### Results for films that contain tellurium: electron affinity, ionisation energy and band gap

We calculated the electron affinity, ionisation energy and band gap of 7 films that contain tellurium with PBE+D4, using VASP 6.6.1, and collect the results here. The structures used here come from an earlier relaxation with PBEsol.

| crystal | crystal structure | film | electron affinity (eV) | ionisation energy (eV) | band gap (eV) |
|---|---|---|---|---|---|
| MgCdTe2(11-20) | P3m1 | 4.6 Å | 3.136 | 5.765 | 2.63 |
| MgZn2Te3(100) | – | 11 Å, Te at the surface | 3.328 | 5.334 | 2.01 |
| BaAl2Te4(100) | I422 | 12.7 Å | 3.564 | 5.384 | 1.82 |
| Bi2TeO2(101) | I4/mmm | 3.8 Å | 3.577 | 4.543 | 0.97 |
| Mg5Zn10Te9Se6(100) | – | 11 Å, Se at the surface | 3.807 | 5.419 | 1.61 |
| BiSb3Te5Se(010) | Cm | 8.5 Å | 3.980 | 4.755 | 0.78 |
| Hg2TeSe(110) | Pmc2_1 | 7.7 Å | 4.391 | 5.030 | 0.64 |

The band gap spans from 0.64 eV for Hg2TeSe(110) to 2.63 eV for MgCdTe2(11-20). On the whole, a larger band gap goes with a smaller electron affinity, but not in every case. One exception is Mg5Zn10Te9Se6(100), with a band gap of 1.61 eV and an electron affinity of 3.807 eV, compared with Bi2TeO2(101), with a band gap of 0.97 eV and an electron affinity of 3.577 eV. Its band gap is larger, but its electron affinity is larger.